Below are the density and volume per atom of 10 crystals that contain cobalt. None of these numbers are measured. They come from CHGNet 0.3.0 calculations done in the chgnet package. The mean atomic mass in the table is not a calculated result. It follows directly from the formula.

| crystal | structure | mean atomic mass (u) | density (g/cm³) | volume per atom (Å³) |
|---|---|---|---|---|
| CoPtSeO | R3m | 87 | 9.8 | 14.779 |
| TiTaCoRu | P4mm | 97 | 11.0 | 14.687 |
| Zr3AlCo8 | R3m | 64 | 8.0 | 13.382 |
| CoPd | CsCl type | 83 | 10.3 | 13.290 |
| Mn3Ga2Co6Sn | P-3m1 | 65 | 8.7 | 12.285 |
| FeCoNiPd | Pmmm | 70 | 9.5 | 12.270 |
| TiCo2 | cubic Laves | 55 | 7.5 | 12.185 |
| Al2CoNi | P4/mmm | 43 | 6.0 | 11.818 |
| Co2SiGe | P2_1 | 55 | 7.8 | 11.635 |
| Co2Si | Pnma | 49 | 7.5 | 10.833 |

Looking at the volume per atom, the range runs from 10.833 Å³ for Co2Si up to 14.779 Å³ for CoPtSeO. On the whole, the volume per atom rises along with the mean atomic mass: where the mean atomic mass is higher, the volume per atom is usually larger too. FeCoNiPd goes against this. Its mean atomic mass is higher than that of Zr3AlCo8 (70 u against 64 u), yet its volume per atom is smaller (12.270 Å³ against 13.382 Å³).